Calculations with LDA in GPAW 26.7.0 supply the maximum atomic spin moment and maximum gap near the Fermi level of 6 point defects in crystals that contain oxygen, and these values make up the table below. The structures on which these results rest had been relaxed with PBEsol beforehand.

```
crystal   crystal structure                                      defect  max. spin moment of an atom (μB)  max. gap near the Fermi level (eV)
TeSO6                   R-3                 S vacancy, cell of 31 atoms                             0.493                               0.665
GeSn3O8                Pmmm  Sn vacancy (site 1 of 3), cell of 23 atoms                             0.331                               0.839
SiO2                     P1                   P-doped, cell of 24 atoms                             0.311                               2.827
La5LuO9                  Cm                                     11.1% N                             0.259                               2.716
KLaTi2O6             P4/mmm                                     16.7% N                             0.249                               1.075
AlGaO3                  R3c                Al vacancy, cell of 39 atoms                             0.241                               3.655
```

The largest maximum gap near the Fermi level in the table belongs to the Al vacancy in AlGaO3 (3.655 eV), the smallest to the S vacancy in TeSO6 (0.665 eV). On the whole, crystals with a larger maximum gap near the Fermi level have a smaller maximum atomic spin moment. One exception is P-doped SiO2. Its maximum gap near the Fermi level of 2.827 eV exceeds the 1.075 eV of KLaTi2O6 with 16.7% N, while its maximum atomic spin moment, at 0.311 μB, is larger than that of KLaTi2O6 with 16.7% N, at 0.249 μB.